The elastic constant C44 and mean nearest-neighbour distance of crystals of space group Pm-3m that contain nitrogen from calculation

For 8 crystals of space group Pm-3m that contain nitrogen, the elastic constant C44 and mean nearest-neighbour distance listed in the table are results of calculations carried out with GPAW at the PBE level.

| crystal | C44 (GPa) | mean nearest-neighbour distance (Å) |
|---|---|---|
| Ca3AsN | 48.06 | 2.5832 |
| Ca3SbN | 49.67 | 2.6384 |
| ScSn3N4 | 56.59 | 2.3967 |
| Sc3InN | 84.76 | 2.4167 |
| Y4PN3 | 90.88 | 2.5645 |
| Ta4C3N | 154.27 | 2.2316 |
| Hf4C3N | 180.16 | 2.3154 |
| Ti4C3N | 187.71 | 2.1567 |

On the whole, the elastic constant C44 and the mean nearest-neighbour distance move in opposite directions: where the elastic constant C44 is higher, the mean nearest-neighbour distance is usually smaller. One pair that goes against it is Y4PN3 and ScSn3N4. Although Y4PN3 has the higher elastic constant C44, 90.88 GPa compared with 56.59 GPa, its mean nearest-neighbour distance of 2.5645 Å is larger than the 2.3967 Å of ScSn3N4. Those 3 crystals in the table that contain carbon show a mean elastic constant C44 of 174.05 GPa, the rest one of 65.99 GPa.